## Point defects in crystals that contain phosphorus: change in volume per atom and distance to the site's neighbours

We ran r2SCAN calculations in the unnamed plane-wave code for 11 point defects in crystals that contain phosphorus. The table shows the resulting change in volume per atom and distance to the site's neighbours.

| crystal | crystal structure | defect | change in volume (%) | mean distance to neighbours (Å) |
|---|---|---|---|---|
| Mg2PN3 | Cmc2_1 | Sn-doped, cell of 72 atoms | 2.41 | 2.00 |
| AlIn5As2P4 | Cm | N-doped, cell of 36 atoms | -2.92 | 2.19 |
| AuPO4 | C2/c | 4.17% Se | 6.58 | 2.20 |
| GaP | zinc blende | Pd-doped, cell of 54 atoms | -0.17 | 2.34 |
| BaCuSi2P3 | P2_1/m | Al-doped, cell of 28 atoms | 0.32 | 2.39 |
| Al2AsP | P3m1 | Zn-doped, cell of 48 atoms | -0.14 | 2.43 |
| Al5As2P3 | R3m | S-doped, cell of 40 atoms | -0.96 | 2.44 |
| Al7As5P2 | R3m | S-doped, cell of 42 atoms | -0.70 | 2.45 |
| Zn2Si2As3P | C2 | In-doped, cell of 48 atoms | 1.37 | 2.56 |
| Ga2In2As3P | R3m | Hg-doped, cell of 32 atoms | -0.36 | 2.58 |
| InP | wurtzite | 5.56% Sb | 1.78 | 2.76 |

The distance to the site's neighbours ranges from 2.00 Å for Sn-doped Mg2PN3 to 2.76 Å for InP with 5.56% Sb. Knowing the distance to the site's neighbours tells little about the change in volume per atom here. N-doped AlIn5As2P4 and AuPO4 with 4.17% Se have nearly the same distance to the site's neighbours, 2.19 Å and 2.20 Å. Their change in volume per atom differs clearly: -2.92 % against 6.58 %.